Data on crystals of space group I4/mmm: volume per atom and density

The volume per atom and density of the 12 crystals of space group I4/mmm in the following table are calculated values, obtained with MACE-MPA-0 as implemented in MACE. The mean atomic mass is fixed by the formula of each crystal and is therefore not a calculated quantity.

| crystal | mean atomic mass (u) | volume per atom (Å³) | density (g/cm³) |
|---|---|---|---|
| In2CuO4 | 51 | 11.890 | 7.1 |
| Sr3Ti2O7 | 39 | 13.280 | 4.9 |
| CuBi2O4 | 78 | 14.203 | 9.1 |
| RbK2Mn2F7 | 34 | 17.071 | 3.3 |
| CeGa2Ni2 | 79 | 17.282 | 7.6 |
| CaPd2Ge2 | 80 | 19.230 | 6.9 |
| Al3InAs4 | 62 | 19.790 | 5.2 |
| LaNi2Sn2 | 99 | 21.265 | 7.7 |
| BaMo2As2 | 96 | 22.184 | 7.2 |
| Zr2Cd | 98 | 22.532 | 7.2 |
| Na4Li2MnCl8 | 30 | 22.585 | 2.2 |
| Pb3SeO2 | 122 | 22.725 | 8.9 |

- Among the entries, CuBi2O4 has the highest density at 9.1 g/cm³, while Na4Li2MnCl8 has the lowest, at 2.2 g/cm³.
- The mean atomic mass and the density tend to rise together: where the mean atomic mass is higher, the density is mostly higher too.
- The tendency does not hold for every pair. Zr2Cd has the higher mean atomic mass (98 u against 78 u for CuBi2O4), yet its density of 7.2 g/cm³ is lower than that of CuBi2O4, at 9.1 g/cm³.
- The atoms of Zr2Cd take up more room than those of CuBi2O4, 22.532 Å³ per atom compared with 14.203 Å³, and this is why Zr2Cd is the less dense crystal although its atoms are heavier. Density is simply mean atomic mass divided by volume per atom.